# Computed minimum direct gap, layer spacing and mean nearest-neighbour distance of selected sheets that contain indium

Listed below are 7 sheets that contain indium together with their minimum direct gap, layer spacing and mean nearest-neighbour distance. All values were obtained from r2SCAN+D4 calculations performed in the unnamed code.

| crystal | form | minimum direct gap (eV) | layer spacing (Å) | mean nearest-neighbour distance (Å) |
|---|---|---|---|---|
| GaInSe2 | 3 layers | 1.222 | 8.3466 | 2.556 |
| In6Te2Se3S | 2 layers | 1.466 | 8.7099 | 2.644 |
| GaInTe2 | parallel, Te over Ga | 1.291 | 8.7938 | 2.685 |
| GaInS2 | 4 layers | 1.092 | 8.0403 | 2.430 |
| In2TeSe | 3 layers | 0.917 | 8.7142 | 2.743 |
| In2SeS | 4 layers | 1.285 | 8.2538 | 2.585 |
| Ga3InSe4 | 2 layers | 1.819 | 8.1702 | 2.474 |

Crystals with a larger layer spacing tend to have a larger mean nearest-neighbour distance as well, although the relation is not strict. GaInSe2 and In2SeS run against the tendency: with a layer spacing of 8.3466 Å against 8.2538 Å, GaInSe2 has the larger layer spacing, whereas its mean nearest-neighbour distance, 2.556 Å against 2.585 Å, is smaller. Values of the mean nearest-neighbour distance lie between 2.430 Å, for GaInS2, and 2.743 Å, for In2TeSe.